Below are the band gap and mean nearest-neighbour distance of 9 films that contain scandium. The calculations used r2SCAN as implemented in the unnamed plane-wave code.

| crystal | crystal structure | film | band gap (eV) | mean nearest-neighbour distance (Å) |
|---|---|---|---|---|
| Sc2O3(0001) | R-3c | 9.6 Å | 4.7 | 2.023 |
| Sc6In2O(111) | Fm-3m | 20.5 Å | 0.0 | 2.429 |
| ScNbC2(11-20) | R-3m | 8.0 Å | 0.0 | 2.166 |
| Sc5AlN6(100) | C2/m | 19.9 Å | 0.5 | 2.160 |
| ScN(001) | rock salt | 15.8 Å | 0.3 | 2.211 |
| ScRh(110) | CsCl type | 6.8 Å | 0.0 | 2.722 |
| ScInS2(11-20) | P6_3/mmc | 7.3 Å | 1.6 | 2.584 |
| ScAlN2(110) | P4/mmm | 6.4 Å | 1.7 | 2.063 |
| ScInO3(11-20) | R-3 | 10.7 Å | 2.8 | 2.050 |

ScRh(110) has the largest mean nearest-neighbour distance in the table, 2.722 Å, and Sc2O3(0001) has the smallest mean nearest-neighbour distance, 2.023 Å. The mean nearest-neighbour distance and the band gap tend to move in opposite directions: a larger mean nearest-neighbour distance usually comes with a smaller band gap. The tendency does not hold for ScInS2(11-20) and ScNbC2(11-20). Although ScInS2(11-20) has a larger mean nearest-neighbour distance (2.584 Å against 2.166 Å), its band gap of 1.6 eV is larger than the 0.0 eV of ScNbC2(11-20). Sc2O3(0001) and ScInO3(11-20) share almost the same mean nearest-neighbour distance (2.023 Å and 2.050 Å). The band gap still differs clearly, 4.7 eV for Sc2O3(0001) against 2.8 eV for ScInO3(11-20).